Band gap, electron affinity and ionisation energy of films that contain silver

Listed below are 11 films that contain silver with their band gap, electron affinity and ionisation energy, all calculated with r2SCAN using the unnamed plane-wave code. The geometries used here come from an earlier relaxation with PBEsol.

```
crystal            crystal structure    film  band gap (eV)  electron affinity (eV)  ionisation energy (eV)
AlAgS2(11-20)                   P3m1   5.2 Å          1.292                     4.3                     5.6
Na2Ag3Cl5(010)                  C2/m   7.9 Å          2.550                     3.0                     5.5
Ag2O(111)                      Pn-3m   5.4 Å          0.895                     4.5                     5.4
In2CuAgS4(100)                   I-4   5.6 Å          1.058                     4.2                     5.2
In2Ag3BiO6(010)                 C2/m  15.3 Å          1.788                     3.3                     5.1
LiTa2AgTe6(010)                 C2/m   7.3 Å          0.172                     4.9                     5.0
AlGaAg2As2I2(100)                 C2   6.1 Å          1.428                     3.5                     5.0
InAgSe2(100)                  P4/nmm   7.9 Å          0.183                     4.7                     4.8
In2AgAuO4(11-20)               P-6m2   6.6 Å          0.155                     4.5                     4.7
Ag2Te(010)                    P2_1/c   4.4 Å          0.517                     3.8                     4.4
CsAg3S2(100)                    C2/m  14.6 Å          0.804                     3.2                     4.0
```

The electron affinity ranges from 3.0 eV for Na2Ag3Cl5(010) to 4.9 eV for LiTa2AgTe6(010). In general, the band gap is smaller where the electron affinity is larger. AlAgS2(11-20) and CsAg3S2(100) are one exception to this tendency: AlAgS2(11-20) has the larger electron affinity (4.3 eV against 3.2 eV), yet its band gap is larger (1.292 eV against 0.804 eV).